Overview of maximum atomic spin moment, distance to the site's neighbours and maximum gap near the Fermi level for point defects in crystals that contain silicon

The table below gives the maximum atomic spin moment, distance to the site's neighbours and maximum gap near the Fermi level of 8 point defects in crystals that contain silicon, all calculated with r2SCAN in the unnamed code.

```
crystal     crystal structure                      defect  max. spin moment of an atom (μB)  mean distance to neighbours (Å)  max. gap near the Fermi level (eV)
ZrSiO4               I4_1/amd  Ga-doped, cell of 36 atoms                              0.09                           1.7931                                5.03
LuScSi2O7                  C2   F-doped, cell of 33 atoms                              0.34                           1.6756                                4.94
Si3N4                  P6_3/m  Li-doped, cell of 42 atoms                              0.57                           1.8885                                4.10
SiO2                    I-42d                      25% Li                              0.62                           1.9170                                4.09
SiS2                    I-42d  In-doped, cell of 48 atoms                              0.08                           2.4532                                3.44
Mg2SiO4                 P-3m1  Sb-doped, cell of 42 atoms                              0.25                           1.9905                                2.57
SiC                  wurtzite  Au-doped, cell of 72 atoms                              0.43                           2.1284                                1.17
Cd2Si2As3P                 C2  Ge-doped, cell of 32 atoms                              0.20                           2.5040                                0.81
```

On the whole, crystals with a larger distance to the site's neighbours have a smaller maximum gap near the Fermi level, though not without exceptions. There are exceptions, such as Ga-doped ZrSiO4 compared with F-doped LuScSi2O7. The distance to the site's neighbours is larger for Ga-doped ZrSiO4, at 1.7931 Å rather than 1.6756 Å, and yet the maximum gap near the Fermi level is larger, at 5.03 eV rather than 4.94 eV.